Each of the 12 films with (0001) faces in the table has been treated with PET-OMat-S in UPET, and the mean nearest-neighbour distance and surface energy given there are the results of these calculations.

| crystal | crystal structure | film | mean nearest-neighbour distance (Å) | surface energy (J/m²) |
|---|---|---|---|---|
| Ge3N4(0001) | P6_3/m | 7.8 Å | 1.810 | 2.0 |
| TiZnO3(0001) | R-3 | 18.4 Å | 1.910 | 0.5 |
| Ti2O3(0001) | R-3c | 7.0 Å | 1.924 | 1.2 |
| Mn3Fe4(0001) | R-3m | 5.6 Å | 2.295 | 2.4 |
| Gd2O3(0001) | P-3m1 | 5.8 Å | 2.330 | 0.7 |
| In2S3(0001) | R-3c | 8.8 Å | 2.607 | 0.0 |
| Ga(0001) | R-3m | 18.4 Å | 2.651 | 0.7 |
| Rh(0001) | hcp | 10.8 Å | 2.671 | 2.0 |
| Pd(0001) | hcp | 11.4 Å | 2.775 | 1.2 |
| Ag(0001) | R-3m | 4.9 Å | 2.930 | 0.7 |
| Hf(0001) | hcp | 15.0 Å | 3.099 | 1.8 |
| In(0001) | R-3m | 22.7 Å | 3.350 | 0.3 |

In this set, knowing the mean nearest-neighbour distance of a crystal says little about its surface energy. At the upper end of the surface energy values stands Mn3Fe4(0001) with 2.4 J/m². The lower end is held by In2S3(0001), with 0.0 J/m². Consider Ga(0001) and Rh(0001). Their mean nearest-neighbour distance is practically the same, 2.651 Å against 2.671 Å, but their surface energy is not, at 0.7 J/m² against 2.0 J/m².